Table of minimum direct gap and density for crystals of space group Pnma

Here we collect calculated minimum direct gap and density for 16 crystals of space group Pnma. The calculations used r2SCAN+rVV10 and were run in the unnamed plane-wave code.

<table>
<tr><th>crystal</th><th>minimum direct gap (eV)</th><th>density (g/cm³)</th></tr>
<tr><td>CO2</td><td>7.344</td><td>1.8</td></tr>
<tr><td>SnSO4</td><td>4.610</td><td>4.3</td></tr>
<tr><td>HfO2</td><td>3.925</td><td>11.9</td></tr>
<tr><td>SnSeO4</td><td>3.531</td><td>4.8</td></tr>
<tr><td>MoO3</td><td>3.194</td><td>4.8</td></tr>
<tr><td>ZnGeO3</td><td>2.823</td><td>6.7</td></tr>
<tr><td>Se2C</td><td>2.393</td><td>3.3</td></tr>
<tr><td>SnO</td><td>2.382</td><td>5.8</td></tr>
<tr><td>SnTeO4</td><td>2.173</td><td>5.1</td></tr>
<tr><td>Ga2Se3</td><td>1.563</td><td>4.8</td></tr>
<tr><td>In2Se3</td><td>1.241</td><td>5.2</td></tr>
<tr><td>Sb2Se3</td><td>1.122</td><td>5.7</td></tr>
<tr><td>Te2C</td><td>1.065</td><td>4.4</td></tr>
<tr><td>GeSe</td><td>1.021</td><td>5.3</td></tr>
<tr><td>Sr3SiO</td><td>0.504</td><td>4.0</td></tr>
<tr><td>GeTe</td><td>0.395</td><td>6.2</td></tr>
</table>

Looking at the minimum direct gap column, the largest value is 7.344 eV for CO2 and the smallest is 0.395 eV for GeTe. In this table there is no clear relation between the minimum direct gap and the density. If we separate out the 9 crystals that contain oxygen, their mean minimum direct gap comes to 3.387 eV, against 1.257 eV for the rest.